**Computed density of states near the Fermi level, Fermi velocity, density and volume per atom for crystals that contain zinc**

The table below holds the density of states near the Fermi level, Fermi velocity, density and volume per atom of 10 crystals that contain zinc, obtained from rSCAN calculations performed in GPAW.

```
crystal     structure  DOS within 0.2 eV of the Fermi level (states/eV per atom)  mean Fermi velocity (×10⁵ m/s)  density (g/cm³)  volume per atom (Å³)
Ti2ZnPd        P4/mmm                                                      1.005                            2.80             7.20                  15.4
YZn         CsCl type                                                      0.917                            3.79             5.68                  22.6
ZnAlPt   half-Heusler                                                      0.377                           10.25             9.30                  17.1
ZnAlAu   half-Heusler                                                      0.327                           12.50             8.81                  18.2
ZnAlPd   half-Heusler                                                      0.389                           10.76             6.48                  17.0
ZnTe        rock salt                                                      0.441                            6.08             6.84                  23.4
Zn2Pt    antifluorite                                                      0.272                           11.03            10.56                  17.1
ZnCu        CsCl type                                                      0.236                           14.09             8.58                  12.5
VZn3       Cu3Au type                                                      0.461                            3.86             7.62                  13.5
ZnAlCo   half-Heusler                                                      0.533                            5.71             5.76                  14.5
```

A higher Fermi velocity mostly goes with a lower density of states near the Fermi level. Compared with Zn2Pt, ZnAlAu has a higher Fermi velocity, 12.50 ×10⁵ m/s against 11.03 ×10⁵ m/s, and nevertheless a higher density of states near the Fermi level, 0.327 states/eV per atom against 0.272 states/eV per atom. Ti2ZnPd has the highest density of states near the Fermi level in the table at 1.005 states/eV per atom, while ZnCu has the lowest at 0.236 states/eV per atom. YZn (Fermi velocity 3.79 ×10⁵ m/s, density of states near the Fermi level 0.917 states/eV per atom) and VZn3 (Fermi velocity 3.86 ×10⁵ m/s, density of states near the Fermi level 0.461 states/eV per atom) match in Fermi velocity but not in density of states near the Fermi level.